## Computed electron affinity and ionisation energy in sheets that contain selenium

The table below lists the electron affinity and ionisation energy of 8 sheets that contain selenium. I calculated all values with PBE in GPAW. For the structures themselves I relied on a prior relaxation with LDA.

```
crystal     electron affinity (eV)  ionisation energy (eV)
PtSnSe4                        4.6                    5.39
Sn8TeSe4S3                     3.3                    4.02
Sn2TeSe                        3.4                    3.79
Sn8Te3Se4S                     3.4                    3.86
ZrSeS                          5.2                    5.78
Ga5In3Se8                      4.1                    5.70
Zr2PtSnSe8                     5.0                    5.39
ZrPtSe4                        4.8                    4.84
```

Of all entries, ZrSeS has the largest electron affinity, at 5.2 eV, and Sn8TeSe4S3 the smallest, at 3.3 eV. On the whole, electron affinity rises with ionisation energy in this table, though not in every case. Among the exceptions I count Ga5In3Se8 and ZrPtSe4. Here the crystal with the higher ionisation energy, Ga5In3Se8 (5.70 eV against 4.84 eV), has the smaller electron affinity (4.1 eV against 4.8 eV). Among the 3 crystals that contain tellurium, the electron affinity averages 3.4 eV. The remaining crystals average 4.7 eV.